Calculated refractive index, static permittivity and mean nearest-neighbour distance of crystals of space group Fm-3m

The table lists the refractive index, static permittivity and mean nearest-neighbour distance of 12 crystals of space group Fm-3m, which I calculated with PBEsol in the unnamed code.

| crystal | long-wavelength refractive index | static relative permittivity | mean nearest-neighbour distance (Å) |
|---|---|---|---|
| Cs2LiLaF6 | 1.6 | 12 | 2.372 |
| CaSnF6 | 1.4 | 5 | 2.009 |
| Cs2PtF6 | 1.5 | 6 | 2.225 |
| Cs2SiF6 | 1.4 | 6 | 2.033 |
| Tl2SiF6 | 1.6 | 15 | 1.996 |
| Ba2ZnMoO6 | 2.3 | 39 | 2.125 |
| Ba2YSbO6 | 2.1 | 26 | 2.210 |
| Ba2ScTaO6 | 2.2 | 43 | 2.185 |
| Ba2ZnWO6 | 2.2 | 33 | 2.131 |
| Cs2SnF6 | 1.5 | 7 | 2.264 |
| SnF3 | 1.6 | 9 | 2.035 |
| Sr2NbAlO6 | 2.2 | 28 | 2.081 |

Across these crystals, the refractive index shows no clear dependence on the mean nearest-neighbour distance. Cs2PtF6 and Ba2YSbO6 have nearly the same mean nearest-neighbour distance (2.225 Å and 2.210 Å) but clearly different refractive indices (1.5 and 2.1). Of all entries, Cs2LiLaF6 shows the largest mean nearest-neighbour distance, at 2.372 Å, while the smallest mean nearest-neighbour distance belongs to Tl2SiF6, at 1.996 Å.